Results for films with (110) faces (mean nearest-neighbour distance, surface energy and electron affinity)

For this table I ran the unnamed code with PBEsol on 8 films with (110) faces and took their mean nearest-neighbour distance, surface energy and electron affinity from the output.

| crystal | crystal structure | film | mean nearest-neighbour distance (Å) | surface energy (J/m²) | electron affinity (eV) |
|---|---|---|---|---|---|
| SrCaTe2(110) | P4/mmm | 19.4 Å | 3.1862 | 0.330 | 2.950 |
| Ba4P2O(110) | Cmce | 13.0 Å | 2.7743 | 0.573 | 1.458 |
| InAs(110) | zinc blende | 15.1 Å | 2.6229 | 0.553 | 4.395 |
| ZnTe(110) | zinc blende | 19.3 Å | 2.6043 | 0.337 | 3.596 |
| InP(110) | zinc blende | 16.6 Å | 2.5301 | 0.693 | 4.219 |
| AlGaInAs3(110) | C222_1 | 5.5 Å | 2.4572 | 0.954 | 4.177 |
| SiS2(110) | I-42d | 13.6 Å | 2.1000 | 0.695 | 4.355 |
| MgVO3(110) | Cmcm | 9.3 Å | 1.7774 | 1.194 | 3.454 |

The spread in mean nearest-neighbour distance is set by SrCaTe2(110), at 3.1862 Å, and MgVO3(110), at 1.7774 Å. There is a loose tendency for crystals with a larger mean nearest-neighbour distance to have a lower surface energy. Compare Ba4P2O(110) with ZnTe(110). The mean nearest-neighbour distance of Ba4P2O(110) is 2.7743 Å, that of ZnTe(110) 2.6043 Å, but the surface energy of Ba4P2O(110), 0.573 J/m², is higher than that of ZnTe(110), 0.337 J/m².